**Density and mean nearest-neighbour distance of crystals of space group P2/m**

The density and mean nearest-neighbour distance given here for 9 crystals of space group P2/m were calculated, with PBEsol as the method and VASP as the code.

```
crystal     density (g/cm³)  mean nearest-neighbour distance (Å)
MnFe3NiPt3             13.8                                2.558
HfTa2NbN4              13.4                                2.190
Hf4BNO2                13.3                                2.259
Pt3SnTe8                9.3                                2.724
Ag4OF                   9.2                                2.327
Ti6TaWC8                7.7                                2.153
Zn4GaCuO6               6.9                                2.023
SiSn3O8                 6.4                                1.943
LaScAg2O4               6.0                                2.077
```

At the top of the range in mean nearest-neighbour distance sits Pt3SnTe8 with 2.724 Å, and at the bottom SiSn3O8 with 1.943 Å. The mean nearest-neighbour distance and the density broadly follow each other in this table: where one is larger, the other is mostly higher. Compare Pt3SnTe8 and HfTa2NbN4: Pt3SnTe8 has a larger mean nearest-neighbour distance, 2.724 Å against 2.190 Å, and still its density of 9.3 g/cm³ is lower than the 13.4 g/cm³ of HfTa2NbN4.